A table of net spin moment per atom, density of states near the Fermi level, degree of spin polarisation near the Fermi level and volume per atom for crystals that contain chromium

Here we look at 6 crystals that contain chromium. Their net spin moment per atom, density of states near the Fermi level, degree of spin polarisation near the Fermi level and volume per atom, given in the table, come from calculations with PW91 carried out in SIESTA.

```
crystal           net moment per atom (μB)  DOS within 0.2 eV of the Fermi level (states/eV per atom)  degree of spin polarisation (%)  volume per atom (Å³)
TaCrN2 (Imm2)                        0.207                                                       0.53                               68                  9.75
ZnCrFeNi (P4mm)                      1.724                                                       0.94                               23                 12.92
CrFeNiCu (P4mm)                      0.749                                                       1.09                               17                 11.48
Cr3S4 (C2/m)                         1.407                                                       0.31                               47                 17.26
CrTlS2 (R3m)                         0.722                                                       0.34                               53                 22.27
CrSi2 (fluorite)                     0.964                                                       0.51                                2                 15.69
```

If we order the crystals by volume per atom, the density of states near the Fermi level mostly decreases along the list, so a larger volume per atom tends to come with a lower density of states near the Fermi level. A case that runs against it is ZnCrFeNi, whose volume per atom of 12.92 Å³ exceeds the 9.75 Å³ of TaCrN2, while its density of states near the Fermi level of 0.94 states/eV per atom is higher than the value for TaCrN2, 0.53 states/eV per atom. The density of states near the Fermi level is highest for CrFeNiCu, at 1.09 states/eV per atom, and lowest for Cr3S4, at 0.31 states/eV per atom.